Each row is one of 12 crystals of space group P31m. The bulk modulus, Young's modulus and lattice parameter a come from calculations with PBE. The program was VASP.

```
crystal,bulk modulus (GPa),Young's modulus (GPa),a (Å)
TiWN,271.66,385.0,5.139
ZrSi5C6,197.09,308.9,5.559
Al5GaN6,190.49,293.9,5.442
HfTi2Si3C6,172.52,198.6,5.695
Ga6PN5,145.17,219.5,5.769
AlGa2In3N6,142.62,183.3,5.850
Al2Ga3InP3N3,103.88,139.2,6.178
Al3GaIn2P6,73.22,102.7,6.907
In6SbAs2P3,50.48,65.2,7.508
Mg3Cd3TeSe2S3,46.98,42.1,7.418
Cd6TeSe2S3,46.65,41.0,7.512
Na2LiGa3Se3S3,42.57,47.6,6.433
```

Compare the Young's modulus with the bulk modulus. In most cases the crystal whose Young's modulus is higher also has the higher bulk modulus. Ga6PN5 is an exception. Its Young's modulus is higher than that of HfTi2Si3C6 (219.5 GPa against 198.6 GPa). Yet its bulk modulus is lower: 145.17 GPa against 172.52 GPa.